**Table of calculated band gap and mean nearest-neighbour distance: sheets that contain hafnium**

The values in this table come from rev-vdW-DF2 calculations in CP2K and cover the band gap and mean nearest-neighbour distance of 17 sheets that contain hafnium.

| crystal | form | band gap (eV) | mean nearest-neighbour distance (Å) |
|---|---|---|---|
| ZrHfO4 | single layer | 4.51 | 2.09 |
| HfTiN2Cl2 | single layer | 1.17 | 2.19 |
| HfTiS6 | single layer | 0.62 | 2.31 |
| ZrHfS6 | single layer | 1.17 | 2.34 |
| HfS3 | single layer | 1.18 | 2.35 |
| HfNbS4 | 4 layers | 0.00 | 2.50 |
| HfS2 | 4 layers | 1.15 | 2.54 |
| HfSnS4 | single layer | 0.21 | 2.56 |
| HfSnSeS3 | single layer | 0.00 | 2.58 |
| HfSnTeS3 | single layer | 0.00 | 2.58 |
| HfSeS | single layer | 0.83 | 2.59 |
| HfTaSe4 | 2 layers | 0.00 | 2.62 |
| HfPt3Te4Se4 | single layer | 0.35 | 2.63 |
| HfTeS | 2 layers | 0.00 | 2.66 |
| ZrHf3Se8 | single layer | 0.53 | 2.68 |
| HfSnTe2Se2 | single layer | 0.00 | 2.77 |
| Hf3TiTe8 | 3 layers | 0.00 | 2.85 |

ZrHfO4 marks the lower end of the mean nearest-neighbour distance values with 2.09 Å, and Hf3TiTe8 the upper end with 2.85 Å. The table shows a tendency for the band gap to decrease as the mean nearest-neighbour distance increases.

The tendency does not hold between ZrHf3Se8 and HfNbS4: the mean nearest-neighbour distance is 2.68 Å for ZrHf3Se8 and 2.50 Å for HfNbS4, but the band gap is 0.53 eV for ZrHf3Se8 and 0.00 eV for HfNbS4, so ZrHf3Se8 has the larger band gap. HfPt3Te4Se4 and HfSnSeS3 also depart from the tendency: HfPt3Te4Se4 has the larger mean nearest-neighbour distance (2.63 Å against 2.58 Å), yet its band gap is larger (0.35 eV against 0.00 eV).